# Shear modulus, elastic constant C12, volume per atom and elastic constant C33 for a set of crystals of space group I-4m2

The table below lists the shear modulus, elastic constant C12, volume per atom and elastic constant C33 of 14 crystals of space group I-4m2, all calculated with PET-MAD-S 1.6 in UPET.

```
crystal,shear modulus (GPa),C12 (GPa),volume per atom (Å³),C33 (GPa)
Ga2InB2N5,125.3,67.17,9.6,439.5
VInSi2O8,85.3,94.14,10.1,450.6
V3W2C5,56.4,178.85,12.0,301.6
TiMoC,103.6,102.18,12.9,266.8
AlB2As3,77.2,27.38,16.5,200.2
Au4IN,19.0,70.14,20.0,138.3
LaGa3Au,33.0,42.11,20.2,141.7
Mg2Zn3SeS4,26.6,29.40,21.4,89.5
AlGa4As5,40.3,21.37,22.8,101.1
AlIn2P3,35.8,30.34,23.9,100.2
AlIn2Sb2N,25.1,44.62,25.5,87.5
AlIn4As3P2,29.4,28.81,26.2,88.0
GaIn2As3,30.1,24.36,26.5,86.4
In2CuBiSe2,18.7,29.79,28.7,59.9
```

On the whole, crystals with a higher elastic constant C33 have a smaller volume per atom, although the pattern is not perfect. VInSi2O8 and Ga2InB2N5 are a case where the tendency fails, since VInSi2O8 has the higher elastic constant C33 (450.6 GPa compared with 439.5 GPa) but a volume per atom that is larger (10.1 Å³ compared with 9.6 Å³). The volume per atom is largest for In2CuBiSe2, at 28.7 Å³, and smallest for Ga2InB2N5, at 9.6 Å³.